In this section we look at 13 crystals of space group P3m1, whose elastic constant C12 and density of states near the Fermi level were calculated with PBE in VASP 6.6.1 and are given in the table below.

```
crystal   C12 (GPa)  DOS within 0.2 eV of the Fermi level (states/eV per atom)
Ga2SbP           36                                                        0.1
In2BAs3          45                                                        0.1
AlInSbP          36                                                        0.1
Ga3As2N          58                                                        0.1
Al3AsN2          50                                                        0.2
TaNbAsP         102                                                        0.2
In2CO            97                                                        0.2
VAlC2           212                                                        0.2
InAgAu3         102                                                        0.3
TaVC            141                                                        0.4
ZnCo3Si5        127                                                        0.5
TaNbGe          120                                                        0.5
TiMoC           148                                                        0.6
```

We can see a general tendency here: where the density of states near the Fermi level is higher, the elastic constant C12 is mostly higher as well. Looking closely, TaNbGe and VAlC2 do not fit the pattern. The density of states near the Fermi level is 0.5 states/eV per atom for TaNbGe and 0.2 states/eV per atom for VAlC2, while the elastic constant C12 is 120 GPa for TaNbGe and 212 GPa for VAlC2, so the elastic constant C12 of TaNbGe is lower. Among the crystals, 4 contain carbon. Their elastic constant C12 averages 150 GPa, and that of the others averages 75 GPa.